### Work function and density of states near the Fermi level of selected films with (001) faces

The table lists the work function and density of states near the Fermi level of 11 films with (001) faces, calculated at the PW91 level with VASP. The geometries used here were obtained from an earlier relaxation with PBE.

```
crystal       crystal structure                     film  work function (eV)  DOS within 0.2 eV of the Fermi level (states/eV per atom)
NbC(001)              rock salt                    6.7 Å                3.56                                                       0.40
AlNi(001)                  Pmmn                    5.1 Å                3.86                                                       0.56
TiSe(001)                  Pnma                    9.4 Å                4.00                                                       1.17
MgAl2Cu(001)               Cmcm                    3.6 Å                4.11                                                       0.83
NiSi(001)                  Pmmn                    9.4 Å                4.19                                                       0.30
Co5Cu2(001)                   –  12 Å, Cu at the surface                4.64                                                       1.08
Fe2Ni(001)               I4/mmm                   11.1 Å                4.66                                                       0.98
Co(001)                       –  12 Å, Co at the surface                4.69                                                       1.25
Fe2Co5(001)                   –  12 Å, Fe at the surface                4.72                                                       1.27
FeB(001)                   Pnma                    8.0 Å                4.76                                                       0.69
Au(001)                     bcc                   11.6 Å                4.99                                                       0.29
```

Within this table, no clear relation between the work function and the density of states near the Fermi level is apparent. The work function of Fe2Co5(001) (4.72 eV) is close to that of FeB(001) (4.76 eV), whereas their density of states near the Fermi level values, 1.27 states/eV per atom and 0.69 states/eV per atom, are distinctly different. Of all entries, Au(001) shows the largest work function, 4.99 eV, whereas the work function of NbC(001), 3.56 eV, is the smallest.